**Results for crystals that contain oxygen: band gaps**

Calculated band gaps for 12 crystals that contain oxygen are given in the table. The calculations used LDA as implemented in GPAW 26.7.0. Before these calculations, the structures were relaxed with a different method, PBE+D3(BJ). The mean atomic mass is not a result of the calculations. It follows directly from the formula.

```
crystal      structure  band gap (eV)  mean atomic mass (u)
Al2SnPbO6        P-3m1            0.0                 47.59
Mg2Cd3Sn3O8       P4mm            0.0                 54.37
IrWO4            P-6m2            0.0                 73.34
AlAuSeO           Pmm2            0.0                 79.73
TaBiSe2O2         P3m1            0.0                 96.64
MgSn5O6           P4mm            0.5                 59.49
MgSnO2            Amm2            0.6                 43.75
SnPbO2          P4/nmm            0.7                 89.48
HgO               Pnma            1.1                108.29
SnPb3O4             Pm            1.5                100.54
BiSbBr2O2         Imma            1.6                 87.09
Nb2SbAsO8           Pm            2.3                 42.54
```

I see no clear relation between the mean atomic mass and the band gap in this table.